### Table of electron affinity, ionisation energy and minimum direct gap: films that contain tin

Using GPAW 26.7.0, the electron affinity, ionisation energy and minimum direct gap of 11 films that contain tin were calculated with HSE06@PBE. The results are set out in the table below. Before these calculations, the structures were relaxed with r2SCAN.

| crystal | crystal structure | film | electron affinity (eV) | ionisation energy (eV) | minimum direct gap (eV) |
|---|---|---|---|---|---|
| GeSnO4(100) | P-42_1m | 6.9 Å | 5.891 | 9.29 | 3.424 |
| SnSiO4(010) | Cmmm | 9.7 Å | 5.098 | 8.29 | 3.248 |
| Ge2SnO6(001) | C2/c | 7.9 Å | 5.875 | 8.54 | 2.760 |
| SnO2(110) | rutile | 13.5 Å | 6.434 | 8.86 | 2.482 |
| Si5Sn(11-20) | P3m1 | 6.0 Å, H-capped | 3.093 | 5.20 | 2.105 |
| Si3Sn(100) | Pmn2_1 | 8.1 Å, H-capped | 3.267 | 5.01 | 1.739 |
| SiGe2Sn(110) | I-42d | 8.4 Å, H-capped | 3.113 | 4.83 | 1.724 |
| Ge2SnN4(010) | P2_1/m | 6.4 Å | 5.101 | 6.79 | 1.690 |
| Ge2SnTe2Se(11-20) | P3m1 | 4.2 Å | 3.759 | 5.11 | 1.556 |
| SnPbTeSe(11-20) | R3m | 6.6 Å | 3.840 | 4.69 | 1.108 |
| PtSnSe(001) | P2_13 | 12.7 Å | 4.605 | 5.48 | 0.950 |

The minimum direct gap ranges from 0.950 eV for PtSnSe(001) to 3.424 eV for GeSnO4(100). Crystals with a higher ionisation energy mostly have a larger minimum direct gap as well.

Not every pair fits, however. For PtSnSe(001) and SiGe2Sn(110) the ionisation energy is 5.48 eV and 4.83 eV, and the minimum direct gap is 0.950 eV and 1.724 eV, so the higher ionisation energy here goes with the smaller minimum direct gap. The comparison of SnO2(110) with SnSiO4(010) provides a further case. For SnO2(110) the ionisation energy is 8.86 eV, which is higher than the 8.29 eV found for SnSiO4(010), and yet the minimum direct gap of SnO2(110), at 2.482 eV, is smaller than that of SnSiO4(010), at 3.248 eV. The 4 crystals that contain oxygen have a mean minimum direct gap of 2.978 eV, the others one of 1.553 eV.